Films with (001) faces and their density of states at the Fermi level and work function

Each row is one of 6 films with (001) faces. The columns give the density of states at the Fermi level and work function. These are calculated values (PBEsol, GPAW 26.7.0).

| crystal | crystal structure | film | DOS at the Fermi level (states/eV per atom) | work function (eV) |
|---|---|---|---|---|
| BaSi(001) | Cmcm | 16.4 Å | 0.4 | 2.5 |
| Ti2Al3Ge(001) | – | 12 Å, Ge at the surface | 0.6 | 3.9 |
| TaSi2(001) | I4/mmm | 16.3 Å | 0.3 | 4.2 |
| TiCu(001) | P4/nmm | 17.5 Å | 1.0 | 4.3 |
| PdSi(001) | Pnma | 9.1 Å | 0.5 | 4.7 |
| NiSi(001) | P2_13 | 11.2 Å | 0.3 | 4.8 |

NiSi(001) has the largest work function in the table, with 4.8 eV. BaSi(001) has the smallest work function, with 2.5 eV. Work function and density of states at the Fermi level seem unrelated in this set of crystals. Neither follows the other in a clear way.